I used CP2K with PBE to calculate the density of states near the Fermi level and Fermi velocity of 9 crystals of two elements. The table collects the results. For the structures I relied on a prior relaxation with PBEsol. The column with the mean atomic mass is taken from the formula, not from the calculations.

| crystal | structure | DOS within 0.2 eV of the Fermi level (states/eV per atom) | mean Fermi velocity (×10⁵ m/s) | mean atomic mass (u) |
|---|---|---|---|---|
| IrRu3 | Imm2 | 0.8 | 6.1 | 123.9 |
| InSn | C2/m | 0.5 | 13.4 | 116.8 |
| YIn3 | Cu3Au type | 0.4 | 7.3 | 108.3 |
| GePb | I-4m2 | 0.5 | 12.2 | 139.9 |
| HgSe | rock salt | 0.5 | 6.8 | 139.8 |
| WSi2 | P6/mmm | 0.4 | 8.3 | 80.0 |
| RhTe | NiAs type | 0.6 | 5.1 | 115.3 |
| Ba3Sr | Fm-3m | 1.4 | 2.7 | 124.9 |
| MnFe3 | P-6m2 | 1.2 | 3.2 | 55.6 |

I find that a higher Fermi velocity usually goes with a lower density of states near the Fermi level here. The tendency does not hold for InSn and YIn3. The Fermi velocity of InSn is higher (13.4 ×10⁵ m/s against 7.3 ×10⁵ m/s), but its density of states near the Fermi level (0.5 states/eV per atom) is higher than that of YIn3 (0.4 states/eV per atom). Of the crystals listed, InSn has the highest Fermi velocity (13.4 ×10⁵ m/s) and Ba3Sr the lowest Fermi velocity (2.7 ×10⁵ m/s).